A table of crystals of space group Pmm2 that contain silver and their density of states near the Fermi level, mean nearest-neighbour distance and density

We calculated the density of states near the Fermi level, mean nearest-neighbour distance and density for 8 crystals of space group Pmm2 that contain silver with r2SCAN in the unnamed code, and the results are listed below. You do not need a calculation for the mean atomic mass: it comes straight from the formula.

```
crystal,mean atomic mass (u),DOS within 0.2 eV of the Fermi level (states/eV per atom),mean nearest-neighbour distance (Å),density (g/cm³)
CuAg5Sn2,105,0.3,2.8873,9.6
CdAg5Sn2,111,0.2,2.9533,9.5
CdAg5Ge2,100,0.2,2.8584,9.3
CuAg2Sn,99,0.3,2.8421,9.5
Al2CdAg5,88,0.2,2.8267,8.6
CdAg5Pb2,133,0.3,2.9374,10.6
Zn3Ag3Si2,72,0.3,2.7166,7.6
Zn3Ga2Ag3,82,0.2,2.7284,8.6
```

The density runs from 7.6 g/cm³ for Zn3Ag3Si2 up to 10.6 g/cm³ for CdAg5Pb2. As a general tendency, the density is higher where the mean atomic mass is higher. Here is one case that does not fit: the mean atomic mass is 111 u for CdAg5Sn2 and 105 u for CuAg5Sn2, while the density is 9.5 g/cm³ for CdAg5Sn2 and 9.6 g/cm³ for CuAg5Sn2, so CdAg5Sn2 has the lower density of the two. In g/cm³, the density is 1.6605 times the mean atomic mass in u divided by the volume per atom in Å³. Look at the series CdAg5Ge2 9.3 g/cm³, CdAg5Sn2 9.5 g/cm³, CdAg5Pb2 10.6 g/cm³. Only one element is swapped, each time for the next one down its group, and the density goes up every time.